## Change in volume per atom and distance to the site's neighbours for a set of tin-doped crystals

The table below lists the change in volume per atom and distance to the site's neighbours of 13 tin-doped crystals, as calculated with PBE in GPAW 26.7.0.

```json
[
  {"crystal": "GaInS3", "crystal structure": "Cm", "defect": "Sn-doped, cell of 30 atoms", "change in volume (%)": 3.43, "mean distance to neighbours (Å)": 2.4224},
  {"crystal": "SiC", "crystal structure": "zinc blende", "defect": "Sn-doped, cell of 32 atoms", "change in volume (%)": 2.87, "mean distance to neighbours (Å)": 2.1141},
  {"crystal": "AlCuGe2P4", "crystal structure": "I-4", "defect": "Sn-doped, cell of 32 atoms", "change in volume (%)": 2.36, "mean distance to neighbours (Å)": 2.5632},
  {"crystal": "Ga3AlAs4", "crystal structure": "P3m1", "defect": "Sn-doped, cell of 32 atoms", "change in volume (%)": 2.30, "mean distance to neighbours (Å)": 2.6660},
  {"crystal": "CsCu4As3", "crystal structure": "P4/mmm", "defect": "Sn-doped, cell of 32 atoms", "change in volume (%)": 2.08, "mean distance to neighbours (Å)": 2.7324},
  {"crystal": "SiGe2", "crystal structure": "C2/m", "defect": "Sn-doped, cell of 24 atoms", "change in volume (%)": 1.98, "mean distance to neighbours (Å)": 2.5859},
  {"crystal": "Al5As4P", "crystal structure": "Imm2", "defect": "Sn-doped, cell of 30 atoms", "change in volume (%)": 1.90, "mean distance to neighbours (Å)": 2.6274},
  {"crystal": "Ti6Al16Ir7", "crystal structure": "Fm-3m", "defect": "Sn-doped, cell of 29 atoms", "change in volume (%)": 1.81, "mean distance to neighbours (Å)": 2.7519},
  {"crystal": "Al10WMo", "crystal structure": "P312", "defect": "Sn-doped, cell of 36 atoms", "change in volume (%)": 1.43, "mean distance to neighbours (Å)": 2.8647},
  {"crystal": "Al5SbAs4", "crystal structure": "I-4", "defect": "Sn-doped, cell of 40 atoms", "change in volume (%)": 0.24, "mean distance to neighbours (Å)": 2.6460},
  {"crystal": "Al2SbP", "crystal structure": "P-4m2", "defect": "Sn-doped, cell of 32 atoms", "change in volume (%)": 0.07, "mean distance to neighbours (Å)": 2.6359},
  {"crystal": "GaInSbAs", "crystal structure": "P3m1", "defect": "Sn-doped, cell of 36 atoms", "change in volume (%)": -0.02, "mean distance to neighbours (Å)": 2.7016},
  {"crystal": "Ga2InBiAs2", "crystal structure": "P3m1", "defect": "Sn-doped, cell of 24 atoms", "change in volume (%)": -1.50, "mean distance to neighbours (Å)": 2.7551}
]
```

The change in volume per atom ranges from -1.50 % for Sn-doped Ga2InBiAs2 to 3.43 % for Sn-doped GaInS3. As a rule, though not without exceptions, the distance to the site's neighbours is smaller for those crystals whose change in volume per atom is larger. An exception to this is found in Sn-doped CsCu4As3 and Sn-doped Al2SbP. The change in volume per atom of Sn-doped CsCu4As3 is larger (2.08 % against 0.07 %), yet its distance to the site's neighbours is larger, at 2.7324 Å compared with 2.6359 Å. The same is observed for Sn-doped Ga3AlAs4 relative to Sn-doped Al5As4P: with 2.30 % against 1.90 %, the change in volume per atom of Sn-doped Ga3AlAs4 is larger, and yet its distance to the site's neighbours is larger, at 2.6660 Å compared with 2.6274 Å.